### Calculated maximum gap near the Fermi level and maximum atomic spin moment of point defects in crystals that contain oxygen

This table lists 13 point defects in crystals that contain oxygen together with their maximum gap near the Fermi level and maximum atomic spin moment, each computed with WC as implemented in SIESTA. The geometries used here were obtained from earlier relaxations with r2SCAN.

| crystal | crystal structure | defect | max. gap near the Fermi level (eV) | max. spin moment of an atom (μB) |
|---|---|---|---|---|
| Cd2GeSn2O8 | C2/m | Cr-doped, cell of 26 atoms | 0.68 | 1.91 |
| BiAsO4 | P2_1/c | H interstitial, cell of 25 atoms | 1.58 | 0.30 |
| SrBi2O6 | P-31m | Bi vacancy, cell of 26 atoms | 0.40 | 0.53 |
| Al2CO | P-6m2 | Al vacancy (next to 3 C and 2 O), cell of 31 atoms | 0.86 | 0.21 |
| RbNbO3 | Amm2 | Nb vacancy, cell of 29 atoms | 1.46 | 0.35 |
| Mg2ZnHgO4 | Amm2 | Mg vacancy, cell of 31 atoms | 0.81 | 0.34 |
| WSnO5 | C2 | In-doped, cell of 28 atoms | 2.13 | 0.73 |
| LaCuO2 | R-3m | 25% Cd | 1.38 | 0.34 |
| GeO2 | P4_2/mnm | Ge vacancy, cell of 23 atoms | 1.60 | 0.58 |
| YAlO3 | R32 | Zr-doped, cell of 40 atoms | 3.47 | 0.52 |
| BiVO4 | I4_1/a | Si-doped, cell of 24 atoms | 1.45 | 0.87 |
| LuVO4 | I4_1/a | Ti-doped, cell of 24 atoms | 2.43 | 0.14 |
| Cd2SiGeO6 | R3 | Ga-doped, cell of 40 atoms | 1.85 | 0.08 |

The maximum atomic spin moment is largest for Cr-doped Cd2GeSn2O8, at 1.91 μB, and smallest for Ga-doped Cd2SiGeO6, at 0.08 μB. Comparison of the maximum gap near the Fermi level with the maximum atomic spin moment reveals no consistent trend across these crystals.